**Point defects in crystals that contain bismuth: change in volume per atom and distance to the site's neighbours**

Calculations with SevenNet-0+D3(BJ) in SevenNet 0.13.0 give the change in volume per atom and distance to the site's neighbours of 18 point defects in crystals that contain bismuth, collected in the table below.

```
crystal       crystal structure                                            defect  change in volume (%)  mean distance to neighbours (Å)
Bi3Sb3Te5Se4                 P1                         P-doped, cell of 30 atoms                 −1.04                             2.76
BiSe                      P-3m1                        Cl-doped, cell of 36 atoms                  0.64                             2.99
Bi3Te2S                   P-3m1                                          6.25% Se                 −0.57                             3.13
Bi3SbTe5Se                   P1                        Sn-doped, cell of 30 atoms                 −0.66                             3.09
BiSb3Te4S2                  R3m                         P-doped, cell of 30 atoms                 −0.42                             2.79
AlBiO3                      R3c                        Cd-doped, cell of 40 atoms                  3.64                             2.23
BiSBr                      Pnma                        Cd-doped, cell of 24 atoms                 −1.04                             2.78
BiTe                      P-3m1                         P-doped, cell of 36 atoms                 −1.54                             2.75
Bi6TeSe5                   P3m1                         P-doped, cell of 36 atoms                 −0.77                             2.76
InBi3Se6                     Cm                        Si-doped, cell of 30 atoms                 −1.38                             2.83
LiScBi2O7                    C2                                           4.76% N                  0.18                             2.17
Bi2Te2S                    R-3m                        Si-doped, cell of 35 atoms                 −1.35                             2.93
BiSb3Te4Se2                  Cm                        Pb-doped, cell of 30 atoms                  0.75                             3.16
Bi2Se3                     Pnma                                          12.5% Cr                 −2.66                             2.90
BiSbSe3                     R3m  25% Cd, −0.5% biaxial strain in the (0001) plane                 −1.78                             2.87
BiSb3Te5Se                  R3m                        Ge-doped, cell of 30 atoms                 −0.88                             3.00
BiSbTe2Se                  C2/m                                          12.5% Br                  0.21                             3.04
BiSeI                      Pnma                                            25% As                 −0.30                             2.80
```

Knowing the change in volume per atom of a crystal here says little about its distance to the site's neighbours. Cd-doped AlBiO3 tops the list for change in volume per atom with 3.64 %, while Bi2Se3 with 12.5% Cr comes last with −2.66 %.